For 9 point defects in crystals that contain silicon, the maximum gap near the Fermi level and change in volume per atom were computed at the LDA level with VASP. The values are given in the table.

\begin{tabular}{lrrrr}
\hline
crystal & crystal structure & defect & max. gap near the Fermi level (eV) & change in volume (\%) \\
\hline
SiGe5N8 & I-4 & 12.5\% O & 0.960 & 2.83 \\
SiS2 & CdI2 type & 5.56\% Se & 1.097 & 1.15 \\
NiSi3P4 & I-42m & Al-doped, cell of 32 atoms & 0.242 & 0.89 \\
Si3N4 & I-43d & O-doped, cell of 28 atoms & 3.731 & 0.70 \\
SiGe & Cc & Ga-doped, cell of 32 atoms & 0.281 & 0.34 \\
SiC & R3m & B-doped, cell of 40 atoms & 1.409 & 1.06 \\
Si & diamond & Ru-doped, cell of 54 atoms & 0.298 & -0.28 \\
Zr2SiGeO8 & I-4 & V-doped, cell of 24 atoms & 1.666 & -3.26 \\
Si2Ge & P3m1 & As-doped, cell of 36 atoms & 0.220 & 0.27 \\
\hline
\end{tabular}

The values gave no indication of a clear link between the change in volume per atom and the maximum gap near the Fermi level. Among these crystals, the maximum gap near the Fermi level was largest for O-doped Si3N4, with 3.731 eV, and smallest for As-doped Si2Ge, with 0.220 eV.